The following table gives calculated values for the band gaps of 12 crystals of space group I-42m. The calculations were carried out in GPAW with PW91. The crystal structures used here had previously been relaxed with r2SCAN. We should point out that the mean atomic mass is simply obtained from the formula and was not calculated.

<table>
<tr><th>crystal</th><th>mean atomic mass (u)</th><th>band gap (eV)</th></tr>
<tr><td>Cu3AsSe4</td><td>72.7</td><td>0.0</td></tr>
<tr><td>ZnAg2PbS4</td><td>77.1</td><td>0.0</td></tr>
<tr><td>ZnAg2SnS4</td><td>66.0</td><td>0.3</td></tr>
<tr><td>Tl2CdGeTe4</td><td>138.0</td><td>0.4</td></tr>
<tr><td>ZrHf2SnSe8</td><td>99.9</td><td>0.5</td></tr>
<tr><td>ZnAg2GeS4</td><td>60.2</td><td>0.6</td></tr>
<tr><td>ZrHf2SnS8</td><td>68.6</td><td>1.0</td></tr>
<tr><td>Hf2InAgO6</td><td>67.6</td><td>1.0</td></tr>
<tr><td>ZnAg2SiS4</td><td>54.7</td><td>1.2</td></tr>
<tr><td>CaZn3O4</td><td>37.5</td><td>1.5</td></tr>
<tr><td>LaAl2BiO6</td><td>49.8</td><td>2.6</td></tr>
<tr><td>ZrHf2SnO8</td><td>57.9</td><td>3.8</td></tr>
</table>

In the series ZrHf2SnO8 3.8 eV, ZrHf2SnS8 1.0 eV, ZrHf2SnSe8 0.5 eV, a single element is replaced by the next one down its group, and each replacement lowers the band gap. Broadly speaking, the band gap decreases as the mean atomic mass increases in this set, so that a higher mean atomic mass generally means a smaller band gap.

The tendency does not hold for every pair. Compare Tl2CdGeTe4 and Cu3AsSe4: Tl2CdGeTe4 has the higher mean atomic mass (138.0 u against 72.7 u), while its band gap is larger (0.4 eV against 0.0 eV). Averaged over the 4 crystals that contain oxygen, the band gap comes to 2.2 eV, compared with 0.5 eV for the others.